Minimum direct gap, volume per atom and density of crystals that contain chlorine from calculation

For 15 crystals that contain chlorine, the minimum direct gap, volume per atom and density listed here were calculated with PBE+D3(BJ), using GPAW. Mean atomic masses are taken from the formula rather than from the calculations.

```json
[
  {"crystal": "TiBr2Cl2", "structure": "Cmmm", "minimum direct gap (eV)": 0.45, "volume per atom (Å³)": 35.04, "mean atomic mass (u)": 55.7, "density (g/cm³)": 2.640},
  {"crystal": "CuCl", "structure": "zinc blende", "minimum direct gap (eV)": 0.60, "volume per atom (Å³)": 19.19, "mean atomic mass (u)": 49.5, "density (g/cm³)": 4.283},
  {"crystal": "ScCuBr2Cl2", "structure": "Cm", "minimum direct gap (eV)": 0.69, "volume per atom (Å³)": 24.55, "mean atomic mass (u)": 56.5, "density (g/cm³)": 3.824},
  {"crystal": "CuCl", "structure": "P4/nmm", "minimum direct gap (eV)": 0.90, "volume per atom (Å³)": 18.30, "mean atomic mass (u)": 49.5, "density (g/cm³)": 4.492},
  {"crystal": "CuCl", "structure": "I4_1/amd", "minimum direct gap (eV)": 1.42, "volume per atom (Å³)": 20.26, "mean atomic mass (u)": 49.5, "density (g/cm³)": 4.056},
  {"crystal": "AuCl", "structure": "P4_2/ncm", "minimum direct gap (eV)": 1.76, "volume per atom (Å³)": 24.76, "mean atomic mass (u)": 116.2, "density (g/cm³)": 7.792},
  {"crystal": "ZrNCl", "structure": "Pmmn", "minimum direct gap (eV)": 1.85, "volume per atom (Å³)": 19.43, "mean atomic mass (u)": 46.9, "density (g/cm³)": 4.009},
  {"crystal": "GaTeCl", "structure": "Pnnm", "minimum direct gap (eV)": 2.15, "volume per atom (Å³)": 28.26, "mean atomic mass (u)": 77.6, "density (g/cm³)": 4.559},
  {"crystal": "BiClO", "structure": "P4/nmm", "minimum direct gap (eV)": 2.97, "volume per atom (Å³)": 18.65, "mean atomic mass (u)": 86.8, "density (g/cm³)": 7.730},
  {"crystal": "ZnCl2", "structure": "P4_2/nmc", "minimum direct gap (eV)": 3.79, "volume per atom (Å³)": 23.85, "mean atomic mass (u)": 45.4, "density (g/cm³)": 3.163},
  {"crystal": "CaMgCd2Cl8", "structure": "P2/m", "minimum direct gap (eV)": 3.83, "volume per atom (Å³)": 24.76, "mean atomic mass (u)": 47.7, "density (g/cm³)": 3.201},
  {"crystal": "YCl3", "structure": "C2/m", "minimum direct gap (eV)": 4.58, "volume per atom (Å³)": 29.52, "mean atomic mass (u)": 48.8, "density (g/cm³)": 2.746},
  {"crystal": "CaMgCl4", "structure": "P2/m", "minimum direct gap (eV)": 4.97, "volume per atom (Å³)": 24.69, "mean atomic mass (u)": 34.4, "density (g/cm³)": 2.311},
  {"crystal": "RbClO4", "structure": "F-43m", "minimum direct gap (eV)": 5.29, "volume per atom (Å³)": 18.92, "mean atomic mass (u)": 30.8, "density (g/cm³)": 2.705},
  {"crystal": "BeCl2", "structure": "CdI2 type", "minimum direct gap (eV)": 6.24, "volume per atom (Å³)": 17.13, "mean atomic mass (u)": 26.6, "density (g/cm³)": 2.582}
]
```

Crystals with a larger minimum direct gap mostly have a lower mean atomic mass. An exception appears with BiClO and CuCl (zinc blende). Although BiClO has the larger minimum direct gap (2.97 eV against 0.60 eV), its mean atomic mass of 86.8 u is higher than the 49.5 u of CuCl (zinc blende).

Another counterexample involves AuCl and TiBr2Cl2. The minimum direct gap of AuCl is larger, at 1.76 eV against 0.45 eV for TiBr2Cl2, whereas its mean atomic mass, 116.2 u, is higher than that of TiBr2Cl2, 55.7 u. At the top of the range in minimum direct gap stands BeCl2 with 6.24 eV, while TiBr2Cl2, with 0.45 eV, sits at the bottom.